Listed below are 11 crystals that contain silver together with their minimum direct gaps, as obtained from calculations with HSE06 in PySCF 2.15.1. Structural relaxation had been performed separately, with PBE, before the values reported here were computed. No calculation is involved in the mean atomic mass, which is fixed by the chemical formula.

```
crystal,structure,mean atomic mass (u),minimum direct gap (eV)
Ag3IBr2,P-3m1,102,1.54
BaAg2SnS4,I222,75,1.64
Ag3BrCl2,P-6m2,79,1.54
LaAgSO,P3m1,74,0.81
InAgS2,I-42d,72,0.97
AgInTe2,I-42d,119,0.52
Ag3I2Br,P-6m2,110,1.57
Ag2GePbSe4,I-4,101,1.55
LaAgSO,P4/nmm,74,2.17
Ag3I2Br,P-3m1,110,1.58
Ag4Br3Cl,Pm-3m,88,3.60
```

Knowledge of the mean atomic mass of a crystal in this table gives little indication of its minimum direct gap. Among the entries, Ag4Br3Cl has the largest minimum direct gap, at 3.60 eV, and AgInTe2 has the smallest minimum direct gap, at 0.52 eV.